### Crystals that contain magnesium: maximum zone-centre phonon frequency without LO shift, Young's modulus, elastic constant C11 and elastic constant C33

Here 6 crystals that contain magnesium are set side by side by their maximum zone-centre phonon frequency without LO shift, Young's modulus, elastic constant C11 and elastic constant C33. Every value was computed with PBE using the unnamed code.

```
crystal	max. phonon at Γ, no LO shift (cm⁻¹)	Young's modulus (GPa)	C11 (GPa)	C33 (GPa)
Mg2HfSiO6 (R3)	689	221.9	331	225
Mg2SiSnO6 (R3)	674	222.9	330	248
Mg3Zn2O5 (R-3m)	627	216.9	291	309
MgZn2Cd3O6 (P3m1)	574	71.4	134	168
Ca2MgGe2Pb (P-4m2)	226	33.3	50	71
Ca3Mg2 (P4/mbm)	213	23.5	33	24
```

The ranking by elastic constant C11 and the ranking by maximum zone-centre phonon frequency without LO shift match perfectly here. The highest maximum zone-centre phonon frequency without LO shift in the table belongs to Mg2HfSiO6, at 689 cm⁻¹, while Ca3Mg2 sits at the other end with 213 cm⁻¹.